# A survey of maximum atomic spin moment, Fermi velocity and degree of spin polarisation near the Fermi level in crystals that contain nickel

Calculations with WC in Quantum ESPRESSO supplied the maximum atomic spin moment, Fermi velocity and degree of spin polarisation near the Fermi level for the 10 crystals that contain nickel listed here. The atomic positions and cell shapes come from a prior relaxation at the PBEsol level. Mean atomic masses follow from the chemical formulas and are therefore not computed quantities.

```
crystal             mean atomic mass (u)  max. spin moment of an atom (μB)  mean Fermi velocity (×10⁵ m/s)  degree of spin polarisation (%)
CoNi3 (Cu3Au type)                 58.75                              1.71                            2.39                             80.0
MnNi2Sb (Heusler)                  73.52                              3.46                            4.54                             10.6
CoNi3 (P4/mmm)                     58.75                              1.85                            1.90                             79.6
FeCoNi (Imm2)                      57.82                              2.55                            2.58                             70.6
MnCoNiPd (P4mm)                    69.75                              3.41                            2.60                             64.3
Co2NiRu (P4/mmm)                   69.41                              1.28                            2.67                             34.1
Co2NiIr (P4/mmm)                   92.19                              1.54                            2.69                             33.4
Co2NiPd (P4/mmm)                   70.74                              1.83                            2.82                             74.7
CoNiPtRu (P4mm)                   103.44                              1.20                            2.90                             26.6
NiPt (P4/mmm)                     126.89                              0.75                            3.29                             51.0
```

As a rule, though not without exceptions, the degree of spin polarisation near the Fermi level falls as the Fermi velocity rises. The trend fails for Co2NiPd against MnCoNiPd: Co2NiPd leads in Fermi velocity (2.82 ×10⁵ m/s against 2.60 ×10⁵ m/s), but its degree of spin polarisation near the Fermi level is higher (74.7 % against 64.3 %). The highest degree of spin polarisation near the Fermi level in the table belongs to CoNi3 (Cu3Au type) (80.0 %), the lowest to MnNi2Sb (10.6 %).